Table of crystals that contain ruthenium with computed mean nearest-neighbour distance, formation energy and density

We computed mean nearest-neighbour distance, formation energy and density with TM in VASP for 11 crystals that contain ruthenium, and the table gives the results. The mean atomic mass simply comes from the formula and is not an output of the calculations.

| crystal | mean nearest-neighbour distance (Å) | formation energy (eV/atom) | density (g/cm³) | mean atomic mass (u) |
|---|---|---|---|---|
| Al5Ru (I4/mcm) | 2.55 | -0.2647 | 4.028 | 39.33 |
| Sr2TiRuO6 (Fm-3m) | 2.12 | -2.6258 | 5.763 | 42.02 |
| Al2Ru (Fddd) | 2.57 | -0.6996 | 6.278 | 51.68 |
| Al3GaRu2 (C2) | 2.56 | -0.6616 | 7.125 | 58.80 |
| AlGa3Ru2 (C2) | 2.56 | -0.5745 | 8.769 | 73.05 |
| Fe2RuSn (F-43m) | 2.63 | -0.0560 | 9.842 | 82.87 |
| Pd3Ru (Cu3Au type) | 2.73 | 0.2045 | 12.133 | 105.08 |
| TaRu3 (Cu3Au type) | 2.74 | -0.1787 | 13.851 | 121.04 |
| NbPtRu2 (P4/mmm) | 2.74 | -0.4128 | 13.861 | 122.53 |
| IrRuWMo (Pmmm) | 2.74 | -0.1258 | 16.187 | 143.27 |
| IrRu (C2/m) | 2.66 | -0.0335 | 17.649 | 146.64 |

As a rule, crystals with a higher density here also have a larger mean nearest-neighbour distance, though not every pair follows it. The tendency does not hold for IrRu and TaRu3. The density is 17.649 g/cm³ for IrRu and 13.851 g/cm³ for TaRu3, while the mean nearest-neighbour distance is 2.66 Å and 2.74 Å respectively, so the mean nearest-neighbour distance of IrRu is smaller.